# Values of maximum atomic spin moment and defect formation energy for point defects in crystals that contain gallium

With PBE in VASP, the maximum atomic spin moment and defect formation energy were calculated for 12 point defects in crystals that contain gallium, and the table collects the results.

```
crystal     crystal structure                                                                      defect  max. spin moment of an atom (μB)  defect formation energy (eV)
GaInO3                    R32                                                In vacancy, cell of 39 atoms                              0.42                         7.383
AlGa5N6                    Cm                                  Ga vacancy (site 1 of 5), cell of 23 atoms                              0.48                         6.918
Ga5InN6                    Pm                                  Ga vacancy (site 2 of 5), cell of 23 atoms                              0.48                         6.652
Al2GaInN4               P-42m                                                Ga vacancy, cell of 31 atoms                              0.41                         6.641
GaAlN2                  P-4m2                                                 N vacancy, cell of 31 atoms                              0.14                         4.525
Al2Ga3InN6                 Cm                                            N interstitial, cell of 25 atoms                              0.40                         3.901
Al4GaAs5                 Imm2                                  Al vacancy (site 1 of 2), cell of 29 atoms                              0.12                         3.893
AlGaS3                   C2/m                                                Ga vacancy, cell of 29 atoms                              0.30                         3.667
GaN                  wurtzite  N interstitial, +3.6% biaxial strain in the (0001) plane, cell of 37 atoms                              0.39                         3.661
Al5GaAs4P2                 Cm                                           As interstitial, cell of 37 atoms                              0.17                         3.416
Ga2AsP                    R3m                                           As interstitial, cell of 29 atoms                              0.20                         3.374
LiGaSe2                   R3m                                                Li vacancy, cell of 27 atoms                              0.15                         2.776
```

A mean maximum atomic spin moment of 0.16 μB holds for the 3 crystals that contain arsenic, and one of 0.35 μB for the others. Where the maximum atomic spin moment is larger, the defect formation energy is mostly higher too. An exception is the N interstitial in GaN: its maximum atomic spin moment is larger than that of the N vacancy in GaAlN2 (0.39 μB against 0.14 μB), yet its defect formation energy is lower (3.661 eV against 4.525 eV). A further exception is the As interstitial in Ga2AsP. Its maximum atomic spin moment of 0.20 μB is larger than that of the Al vacancy in Al4GaAs5 (0.12 μB), yet its defect formation energy of 3.374 eV is lower than the 3.893 eV of the Al vacancy in Al4GaAs5. Defect energies are given for neutral defects, with atoms exchanged with the pure elements.